Listed below are 6 point defects in crystals that contain molybdenum with their density of states near the Fermi level, outward shift of the neighbours and maximum atomic spin moment, all calculated in VASP with rev-vdW-DF2.

| crystal | crystal structure | defect | DOS within 0.4 eV of the Fermi level (states/eV per atom) | mean outward shift of neighbours (Å) | max. spin moment of an atom (μB) |
|---|---|---|---|---|---|
| VMoTe3Se | P3m1 | Mo-on-Te antisite (site 3 of 3), cell of 24 atoms | 0.62 | -0.17 | 0.8 |
| CrMoTe4 | P-6m2 | Cr vacancy, cell of 23 atoms | 0.37 | 0.02 | 2.1 |
| VMoTe4 | P-6m2 | V vacancy, cell of 23 atoms | 0.44 | 0.03 | 0.0 |
| VMoSe2S2 | P-6m2 | Se-on-Mo antisite, cell of 24 atoms | 0.58 | 0.12 | 0.6 |
| TiMoTe2S2 | P-6m2 | Te-on-Ti antisite, cell of 24 atoms | 0.50 | 0.18 | 0.0 |
| VMoS4 | P-6m2 | S vacancy (next to 3 V), cell of 23 atoms | 0.25 | 0.20 | 0.0 |

The 3 crystals that contain sulfur have a mean maximum atomic spin moment of 0.2 μB. The others average 1.0 μB. Where the outward shift of the neighbours is larger, the maximum atomic spin moment is usually smaller. Compared with the Mo-on-Te antisite in VMoTe3Se, the Cr vacancy in CrMoTe4 has the larger outward shift of the neighbours (0.02 Å against -0.17 Å) and still the larger maximum atomic spin moment (2.1 μB against 0.8 μB).